### Results for hafnium vacancies: defect formation energy and outward shift of the neighbours

So far I have finished 11 hafnium vacancies. The table shows their defect formation energy and outward shift of the neighbours, all calculated with PET-OMAD-S in UPET.

```
crystal   crystal structure                                                                  defect  defect formation energy (eV)  mean outward shift of neighbours (Å)
HfH2                 I4/mmm                                            Hf vacancy, cell of 47 atoms                           0.2                                −0.034
HfSi                   Pnma                                            Hf vacancy, cell of 31 atoms                           1.6                                −0.078
HfN               rock salt                                            Hf vacancy, cell of 53 atoms                           2.0                                 0.060
HfGe2                  Cmcm                                            Hf vacancy, cell of 29 atoms                           2.5                                −0.093
HfTi3N4                R-3m                                            Hf vacancy, cell of 31 atoms                           2.7                                 0.051
Hf2Au                I4/mmm  Hf vacancy, −0.75% biaxial strain in the (001) plane, cell of 26 atoms                           2.9                                −0.005
Zr3Hf2N5               R-3m                                            Hf vacancy, cell of 29 atoms                           2.9                                 0.096
ZrHfTiN3               Imm2                                            Hf vacancy, cell of 29 atoms                           3.2                                 0.087
ZrHfN                Pmn2_1                                            Hf vacancy, cell of 23 atoms                           3.6                                 0.147
Hf2CN                  R-3m                              Hf vacancy (next to 6 C), cell of 31 atoms                           7.6                                 0.064
ZrHf5C6                C2/m                              Hf vacancy (site 1 of 3), cell of 23 atoms                           9.6                                 0.098
```

On the whole, a higher defect formation energy is mostly found in the crystals whose outward shift of the neighbours is larger. The trend does not hold for the Hf vacancy in HfH2 and the Hf vacancy in HfGe2. Although the outward shift of the neighbours of the Hf vacancy in HfH2 is larger (−0.034 Å compared with −0.093 Å), its defect formation energy of 0.2 eV is lower than the 2.5 eV of the Hf vacancy in HfGe2. The same kind of exception appears for the Hf vacancy in HfN and the Hf vacancy in Hf2Au. With 0.060 Å, the outward shift of the neighbours of the Hf vacancy in HfN is larger than the −0.005 Å of the Hf vacancy in Hf2Au, yet the defect formation energy of the Hf vacancy in HfN, 2.0 eV, is lower than that of the Hf vacancy in Hf2Au, 2.9 eV. Of the crystals in the table, the Hf vacancy in ZrHf5C6 has the highest defect formation energy (9.6 eV) and the Hf vacancy in HfH2 the lowest defect formation energy (0.2 eV). I treat the defects as neutral, with energies for atoms exchanged with the pure elements.